Calculated maximum shift of a host atom and outward shift of the neighbours across silicon vacancies in crystals that contain germanium

For 9 silicon vacancies in crystals that contain germanium, we calculated maximum shift of a host atom and outward shift of the neighbours with PBE as implemented in GPAW, and the results are collected below.

| crystal | crystal structure | defect | max. shift of a host atom (Å) | mean outward shift of neighbours (Å) |
|---|---|---|---|---|
| Si3Ge3N8 | R3 | Si vacancy, cell of 27 atoms | 0.3 | 0.16 |
| W4Si7Ge | Amm2 | Si vacancy (site 5 of 5), cell of 23 atoms | 0.2 | -0.03 |
| Si11Ge | Cm | Si vacancy (site 1 of 11), cell of 35 atoms | 0.2 | -0.11 |
| Si7Ge | P-43m | Si vacancy (next to 1 Ge and 3 Si), cell of 31 atoms | 0.3 | -0.12 |
| SiGe | P3m1 | Si vacancy (site 2 of 4), cell of 31 atoms | 0.4 | -0.13 |
| Si2Ge | Cm | Si vacancy (site 2 of 8), cell of 35 atoms | 0.6 | -0.17 |
| Si4Ge3Sn | Cm | Si vacancy (next to 1 Ge, 1 Si and 2 Sn), cell of 31 atoms | 0.5 | -0.31 |
| Si2GeSn | P3m1 | Si vacancy (next to 1 Ge and 3 Sn), cell of 35 atoms | 0.4 | -0.32 |
| SiGe2 | Pm | Si vacancy (site 1 of 4), cell of 23 atoms | 1.8 | -0.50 |

As a rule, crystals with a larger outward shift of the neighbours here have a smaller maximum shift of a host atom, though not every pair follows it. The tendency does not hold for the Si vacancy in Si3Ge3N8 compared with the Si vacancy in Si11Ge. Although the outward shift of the neighbours of the Si vacancy in Si3Ge3N8 is larger, at 0.16 Å against -0.11 Å, its maximum shift of a host atom of 0.3 Å is larger than the 0.2 Å of the Si vacancy in Si11Ge. The same thing happens with the Si vacancy in Si2Ge and the Si vacancy in Si2GeSn. Here the Si vacancy in Si2Ge has the larger outward shift of the neighbours, -0.17 Å against -0.32 Å, yet its maximum shift of a host atom is larger: 0.6 Å for the Si vacancy in Si2Ge and 0.4 Å for the Si vacancy in Si2GeSn.